### Computed volume per atom and density for crystals of space group R-3m

We calculated the volume per atom and density of 9 crystals of space group R-3m. The calculations used PBE and were run in the unnamed code. The mean atomic mass column is not computed. It is fixed by the chemical formula.

<table>
<tr><th>crystal</th><th>volume per atom (Å³)</th><th>density (g/cm³)</th><th>mean atomic mass (u)</th></tr>
<tr><td>W2Cl</td><td>17.95</td><td>12.43</td><td>134</td></tr>
<tr><td>BeHg</td><td>16.29</td><td>10.69</td><td>105</td></tr>
<tr><td>InH</td><td>15.90</td><td>6.05</td><td>58</td></tr>
<tr><td>HfSn3S8</td><td>24.36</td><td>4.50</td><td>66</td></tr>
<tr><td>SiF</td><td>12.10</td><td>3.23</td><td>24</td></tr>
<tr><td>NaYS2</td><td>22.97</td><td>3.18</td><td>44</td></tr>
<tr><td>Sc</td><td>24.69</td><td>3.02</td><td>45</td></tr>
<tr><td>KAl</td><td>31.40</td><td>1.75</td><td>33</td></tr>
<tr><td>Na3H2</td><td>18.32</td><td>1.29</td><td>14</td></tr>
</table>

The density is highest for W2Cl (12.43 g/cm³) and lowest for Na3H2 (1.29 g/cm³). In general, a higher density goes with a higher mean atomic mass. An exception to the trend: SiF has a higher density than Sc (3.23 g/cm³ against 3.02 g/cm³), but a lower mean atomic mass (24 u against 45 u). The lower density of Sc comes from the room its atoms take up. Its volume per atom is 24.69 Å³, against 12.10 Å³ for SiF. This outweighs the higher atomic mass of Sc.